# Values of bulk modulus, elastic constant C33 and Poisson's ratio for crystals of space group I4/mmm

The table lists 17 crystals of space group I4/mmm together with their bulk modulus, elastic constant C33 and Poisson's ratio. All values were calculated with PBEsol in VASP 6.6.1.

| crystal | bulk modulus (GPa) | C33 (GPa) | Poisson's ratio |
|---|---|---|---|
| Ta2Ag3 | 165 | 217.7 | 0.36 |
| KLiO | 30 | 56.5 | 0.35 |
| Mg6HgO7 | 143 | 190.2 | 0.28 |
| LuAg2 | 96 | 166.4 | 0.32 |
| Mg2HgO3 | 144 | 177.5 | 0.34 |
| ScAg2 | 104 | 182.9 | 0.33 |
| GaAu2 | 133 | 172.7 | 0.47 |
| MgAu2 | 115 | 175.9 | 0.42 |
| Al2Os | 202 | 353.4 | 0.20 |
| TlPd3 | 166 | 193.4 | 0.37 |
| Hf4CN2 | 233 | 402.4 | 0.27 |
| NbNi3 | 233 | 339.9 | 0.31 |
| Rb2NiO2 | 28 | 68.5 | 0.30 |
| Nb2VCN2 | 264 | 411.9 | 0.25 |
| Ti2Ag | 125 | 155.1 | 0.33 |
| SrCd2Si2 | 61 | 92.1 | 0.30 |
| AlAu2 | 155 | 219.4 | 0.41 |

Sorting the rows by elastic constant C33 reveals a pattern. Crystals whose elastic constant C33 is higher tend to have a bulk modulus that is higher, though not in every case. Not every pair fits. Compare ScAg2 (elastic constant C33 182.9 GPa, bulk modulus 104 GPa) with GaAu2 (elastic constant C33 172.7 GPa, bulk modulus 133 GPa). The elastic constant C33 is higher for ScAg2, and yet the bulk modulus is lower. Another exception is AlAu2 compared with TlPd3. AlAu2 has the higher elastic constant C33, 219.4 GPa against 193.4 GPa. Yet its bulk modulus is lower, 155 GPa compared with 166 GPa.